Crystals that contain rhodium and their calculated volume per atom and density

Gathered in the table are 8 crystals that contain rhodium, together with their volume per atom and density as calculated with VASP using r2SCAN.

<table>
<tr><th>crystal</th><th>structure</th><th>volume per atom (Å³)</th><th>density (g/cm³)</th></tr>
<tr><td>NbGaRhRu</td><td>P4mm</td><td>14.7</td><td>10.4</td></tr>
<tr><td>RhRu2</td><td>C2/c</td><td>13.6</td><td>12.4</td></tr>
<tr><td>CuRh2O4</td><td>spinel</td><td>11.0</td><td>7.2</td></tr>
<tr><td>Al6NiRh2Ru3</td><td>Cmmm</td><td>13.0</td><td>7.7</td></tr>
<tr><td>AlRh3</td><td>P6_3/mmc</td><td>13.7</td><td>10.2</td></tr>
<tr><td>RhSi</td><td>P2_13</td><td>12.9</td><td>8.5</td></tr>
<tr><td>CuRh</td><td>Cmmm</td><td>13.0</td><td>10.6</td></tr>
<tr><td>PtRh2Mo</td><td>Pmm2</td><td>14.5</td><td>14.2</td></tr>
</table>

- Of the crystals in the table, NbGaRhRu has the largest volume per atom, at 14.7 Å³, while CuRh2O4 has the smallest, at 11.0 Å³.
- Taken together, the entries show the volume per atom growing with the density in most cases, so that a higher density mostly goes with a larger volume per atom.
- One pair that goes against it is RhRu2 and NbGaRhRu. Although RhRu2 has the higher density, 12.4 g/cm³ compared with 10.4 g/cm³, its volume per atom of 13.6 Å³ is smaller than the 14.7 Å³ of NbGaRhRu.
- A crystal's density equals its mean atomic mass divided by its volume per atom. When the mass is expressed in u and the volume in Å³, the result is multiplied by 1.6605 to give g/cm³.